# Table of minimum direct gap and volume per atom for crystals that contain lanthanum

For 18 crystals that contain lanthanum, the minimum direct gap and volume per atom were calculated with PBEsol, using VASP, and are collected in the following table.

```
crystal,minimum direct gap (eV),volume per atom (Å³)
LaInTeSe (R3m),1.4,32.7
K2LaCuCl6 (Fm-3m),2.4,27.9
BaLa2Cl8 (C2/m),4.1,26.1
La2NCl3 (Ibam),3.3,23.6
La4Se3O4 (Amm2),1.2,20.4
LaN3O9 (C222_1),0.7,16.3
KLaHfO4 (P4/nmm),3.5,15.4
La3AlO6 (R32),3.6,15.0
LaLuO3 (cubic perovskite),1.4,14.8
LaTaO4 (C2/c),4.1,13.5
NaLaSn2O6 (Amm2),2.2,13.2
LiLa4GaO8 (C2/m),2.6,13.1
LaSc2AlO6 (P-3m1),3.1,13.0
LaYTa2O8 (P2),4.1,12.8
LaYMgO4 (I4mm),2.8,12.6
La2CdSiO6 (R-3),4.1,12.2
LiLaTi2O6 (Amm2),2.7,11.6
LaCo3B4O12 (R32),0.7,9.2
```

Of all crystals listed, LaInTeSe has the largest volume per atom, at 32.7 Å³, and LaCo3B4O12 the smallest, at 9.2 Å³. No clear tendency is found when the volume per atom is compared with the minimum direct gap in this set.

Some of the crystals here exist only on paper, and calculations of this kind cannot show whether all of them can be made.